Calculations with mBJ in VASP gave the minimum direct gaps of 9 crystals of two elements. These values are collected in the table. The geometries were not relaxed in these runs. They had been relaxed with PBEsol before. The mean atomic mass was worked out from the formula. The calculations did not produce it.

| crystal | structure | mean atomic mass (u) | minimum direct gap (eV) |
|---|---|---|---|
| Au2S3 | Fdd2 | 98.0 | 0.756 |
| In2O3 | R-3c | 55.5 | 3.153 |
| BeO | wurtzite | 12.5 | 9.595 |
| K3Sb | Fm-3m | 59.8 | 2.083 |
| Si5Ge2 | Cm | 40.8 | 1.321 |
| GeO2 | rutile | 34.9 | 3.530 |
| SiGe | zinc blende | 50.4 | 2.350 |
| SnO2 | I-42d | 50.2 | 4.493 |
| Al2Os | I4/mmm | 81.4 | 1.298 |

In minimum direct gap, BeO leads the table with 9.595 eV. Au2S3 comes last with 0.756 eV. Where the mean atomic mass is higher, the minimum direct gap is mostly smaller. In2O3 is an exception. Its mean atomic mass is higher than that of Si5Ge2, 55.5 u against 40.8 u. Yet its minimum direct gap is larger, 3.153 eV against 1.321 eV. 4 crystals in the table contain oxygen. Their mean minimum direct gap is 5.193 eV. The others average 1.562 eV.